Values of density of states near the Fermi level, degree of spin polarisation near the Fermi level, formation energy and volume per atom for crystals that contain titanium

In the following table, 12 crystals that contain titanium are compared by their density of states near the Fermi level, degree of spin polarisation near the Fermi level, formation energy and volume per atom, as calculated with PBEsol in VASP.

\begin{tabular}{lrrrr}
\hline
crystal & DOS within 0.2 eV of the Fermi level (states/eV per atom) & degree of spin polarisation (\%) & formation energy (eV/atom) & volume per atom (Å³) \\
\hline
TiCrCN (P4/mmm) & 0.72 & 36 & -0.849 & 8.91 \\
LuTiAl2O6 (P4/mmm) & 0.29 & 100 & -2.782 & 9.53 \\
ZrTiCr2N4 (Pmm2) & 0.26 & 53 & -1.234 & 9.56 \\
Ti2AlGaO6 (R3) & 0.51 & 100 & -2.657 & 9.84 \\
TiIrO3 (R3c) & 0.75 & 35 & -1.731 & 10.55 \\
TiCoBi2O6 (Fm-3m) & 0.35 & 45 & -1.610 & 11.24 \\
TiTaN2O (Fmmm) & 0.48 & 69 & -1.352 & 11.31 \\
ScTiAlBiO6 (R3) & 0.28 & 19 & -2.636 & 11.34 \\
TiMn2BiO6 (R3) & 0.42 & 100 & -1.920 & 11.48 \\
Ti2Ta2Co5Ni (P4mm) & 1.11 & 7 & -0.215 & 12.66 \\
TiAlNiCu (P4mm) & 0.84 & 8 & -0.370 & 12.89 \\
Ti2AgPd (Pmm2) & 1.18 & 4 & -0.241 & 15.62 \\
\hline
\end{tabular}

There is a general tendency for the formation energy to be lower when the degree of spin polarisation near the Fermi level is higher. Compared with ScTiAlBiO6, ZrTiCr2N4 has a higher degree of spin polarisation near the Fermi level (53 % versus 19 %) but a higher formation energy (-1.234 eV/atom versus -2.636 eV/atom), contrary to the general pattern. A further exception is TiTaN2O, whose degree of spin polarisation near the Fermi level of 69 % is higher than the 35 % of TiIrO3, yet whose formation energy of -1.352 eV/atom is higher than that of TiIrO3 (-1.731 eV/atom). Separating the 7 crystals that contain oxygen from the rest gives mean degree of spin polarisation near the Fermi level values of 67 % and 22 % respectively.